This entry covers 7 crystals of the WC type. Their lattice parameter c and transverse speed of sound were calculated with LDA, using VASP.

```
crystal  c (Å)  transverse speed of sound (km/s)
AlAg      4.33                             2.306
NiAg      4.30                             2.375
RhW       4.38                             2.706
WN        2.87                             3.393
WP        3.18                             3.514
TaN       2.86                             4.136
WC        2.82                             4.349
```

In this table, the transverse speed of sound tends to be lower where the lattice parameter c is larger. RhW has a larger lattice parameter c than AlAg, at 4.38 Å against 4.33 Å. Yet its transverse speed of sound is higher, at 2.706 km/s against 2.306 km/s. The transverse speed of sound ranges from 2.306 km/s for AlAg to 4.349 km/s for WC.